Surface energy, band gap and work function of films with (10-10) faces that contain sulfur

This table holds calculated values of the surface energy, band gap and work function for 9 films with (10-10) faces that contain sulfur. All calculations used PBEsol and were run in VASP 6.6.1.

```
crystal	crystal structure	film	surface energy (J/m²)	band gap (eV)	work function (eV)
AuS(10-10)	wurtzite	13.2 Å	0.18	0.0	5.7
HgS(10-10)	P6_3mc	10.8 Å	0.34	0.0	5.1
MnCoS2(10-10)	P-3m1	8.5 Å	0.67	0.0	5.1
CoNiS2(10-10)	P-3m1	8.7 Å	0.68	0.0	5.3
LuS(10-10)	NiAs type	12.5 Å	1.06	0.0	3.7
TiS(10-10)	NiAs type	5.6 Å	1.16	0.0	3.9
Hf3Sb2S3(10-10)	P-62m	6.2 Å	1.45	0.0	3.6
Hf3As2S3(10-10)	P-62m	18.5 Å	1.58	0.0	4.3
Hf2S(10-10)	P6_3/mmc	5.8 Å	2.22	0.0	4.0
```

The surface energy ranges from 0.18 J/m² for AuS(10-10) to 2.22 J/m² for Hf2S(10-10). As a rule, the surface energy tends to be lower where the work function is larger.

An example that does not fit is Hf3As2S3(10-10), whose work function (4.3 eV) is larger than that of LuS(10-10) (3.7 eV), although its surface energy (1.58 J/m²) is higher than that of LuS(10-10) (1.06 J/m²). The mean surface energy is 1.75 J/m² among the 3 crystals that contain hafnium and 0.68 J/m² among all others.